We calculated the densities of states near the Fermi level of 16 crystals that contain aluminium with PBE, using VASP, and the results are collected in the following table. The crystal structures had previously been relaxed with PBEsol. The mean atomic mass is not a calculated quantity but follows directly from the chemical formula.

```
crystal             mean atomic mass (u)  DOS within 0.2 eV of the Fermi level (states/eV per atom)
Al2InAsN2 (P3m1)                      45                                                       0.13
Al2Cu (Cmcm)                          39                                                       0.35
AlCuRe2 (Pmmm)                       116                                                       0.87
Ti2AlAs3 (P-6m2)                      58                                                       0.48
TiNbAlC (P-6m2)                       45                                                       0.34
La6ZnAlC2 (P4/mmm)                    95                                                       1.05
Al2Ni3 (P4/mmm)                       46                                                       0.64
TiNb3Al2C2 (P3m1)                     51                                                       0.38
Al4Ni2W3 (C222)                       86                                                       0.74
ScAlIn2O6 (P4/mmm)                    40                                                       0.36
Al2GaAsN4 (I-42m)                     32                                                       0.10
TaCrAlC (P6_3mc)                      68                                                       0.55
AlMoB (Cmcm)                          45                                                       0.23
Al4CoNiPt2 (Amm2)                     77                                                       0.45
Al3Cu2Ru5 (P2/m)                      71                                                       1.05
Ti2NbAl3 (P-3m1)                      45                                                       0.65
```

The mean density of states near the Fermi level is 0.24 states/eV per atom for the 3 crystals that contain arsenic and 0.59 states/eV per atom for the rest of the set. The density of states near the Fermi level tends to be higher where the mean atomic mass is higher, although the trend is not strict. One departure from the trend involves Al4CoNiPt2 and Ti2NbAl3: Al4CoNiPt2 has the higher mean atomic mass of the two (77 u versus 45 u) but the lower density of states near the Fermi level (0.45 states/eV per atom versus 0.65 states/eV per atom).

Some of the crystals considered here exist only on paper, and calculations of this type cannot show whether all of them can be made.